Crystals that contain carbon: volume per atom, minimum direct gap and density

Below are the volume per atom, minimum direct gap and density of 12 crystals that contain carbon, all computed with BEEF-vdW using VASP.

```
crystal       structure  volume per atom (Å³)  minimum direct gap (eV)  density (g/cm³)
CS2                Pbcn                  32.2                     3.19            1.307
CO2                Pbcn                  16.3                     6.39            1.492
CO2                Pnma                  16.1                     6.53            1.514
Mg2C3              Pnnm                  12.8                     2.72            2.202
Na2CO3         P6_3/mmc                  12.7                     3.35            2.301
Mg2C       antifluorite                  13.6                     1.33            2.471
Mg2ZnC3N6          C2/m                  11.2                     3.21            2.888
Al4CN2O           I-42m                  11.1                     2.71            3.076
SiC                P3m1                  10.5                     3.06            3.186
MgZn3C4N8          R-3m                  11.2                     2.54            3.528
MgSn3C4N8          R-3m                  15.4                     2.13            3.643
Ga4CN2O           I-42m                  12.3                     1.51            5.646
```

Of all entries, CS2 has the largest volume per atom (32.2 Å³) and SiC the smallest volume per atom (10.5 Å³). A higher density tends to go with a smaller volume per atom. Compare MgSn3C4N8 and Mg2ZnC3N6: the density of MgSn3C4N8 is higher (3.643 g/cm³ against 2.888 g/cm³), but its volume per atom is larger (15.4 Å³ against 11.2 Å³). The higher density of MgSn3C4N8 comes from its heavier atoms: the mean atomic mass is 34 u, against 20 u for Mg2ZnC3N6. This outweighs its larger volume per atom.